The table below collects the ionisation energy, minimum direct gap and electron affinity of 13 films that contain oxygen, all of which were calculated with PBEsol+U in SIESTA 5.4.2. Before these calculations were carried out, the crystal structures had been relaxed with a different method, PBEsol.

<table>
<tr><th>crystal</th><th>crystal structure</th><th>film</th><th>ionisation energy (eV)</th><th>minimum direct gap (eV)</th><th>electron affinity (eV)</th></tr>
<tr><td>Cs2CuAuO2(010)</td><td>C2/m</td><td>11.6 Å</td><td>2.3</td><td>1.358</td><td>1.0</td></tr>
<tr><td>MgTi2O5(001)</td><td>Cmcm</td><td>5.0 Å</td><td>5.7</td><td>3.464</td><td>2.5</td></tr>
<tr><td>HfTiO4(100)</td><td>Pmn2_1</td><td>3.9 Å</td><td>7.5</td><td>4.499</td><td>3.0</td></tr>
<tr><td>TiO2(001)</td><td>Pnma</td><td>4.5 Å</td><td>6.0</td><td>2.573</td><td>3.4</td></tr>
<tr><td>BaSrTiSnO6(100)</td><td>I-4</td><td>11.3 Å</td><td>5.9</td><td>2.545</td><td>3.5</td></tr>
<tr><td>ScInCu2O4(010)</td><td>C2/m</td><td>8.1 Å</td><td>4.5</td><td>1.013</td><td>3.6</td></tr>
<tr><td>AlCuO2(100)</td><td>Pna2_1</td><td>5.2 Å</td><td>5.1</td><td>1.320</td><td>3.8</td></tr>
<tr><td>AlInCu2O4(11-20)</td><td>P-3m1</td><td>4.6 Å</td><td>4.8</td><td>0.631</td><td>4.2</td></tr>
<tr><td>Cu2O(111)</td><td>Pn-3m</td><td>9.8 Å</td><td>5.1</td><td>0.825</td><td>4.3</td></tr>
<tr><td>ZrTiO4(010)</td><td>P2/c</td><td>10.2 Å</td><td>7.8</td><td>3.524</td><td>4.4</td></tr>
<tr><td>TiGe2O6(001)</td><td>C2</td><td>11.6 Å</td><td>8.3</td><td>3.500</td><td>4.8</td></tr>
<tr><td>TiSnO4(100)</td><td>Pmn2_1</td><td>6.2 Å</td><td>6.6</td><td>1.575</td><td>5.0</td></tr>
<tr><td>TiSiO4(100)</td><td>Cmmm</td><td>12.5 Å</td><td>7.7</td><td>1.601</td><td>6.1</td></tr>
</table>

As a rough tendency, rather than a strict rule, the minimum direct gap is larger for those crystals whose ionisation energy is higher. The comparison between Cu2O(111) and Cs2CuAuO2(010) does not fit this picture. The ionisation energy of Cu2O(111) is 5.1 eV, higher than the 2.3 eV of Cs2CuAuO2(010), but the minimum direct gap of Cu2O(111) is smaller, at 0.825 eV compared with 1.358 eV. The largest minimum direct gap in the table is found for HfTiO4(100), namely 4.499 eV, and the smallest for AlInCu2O4(11-20), namely 0.631 eV.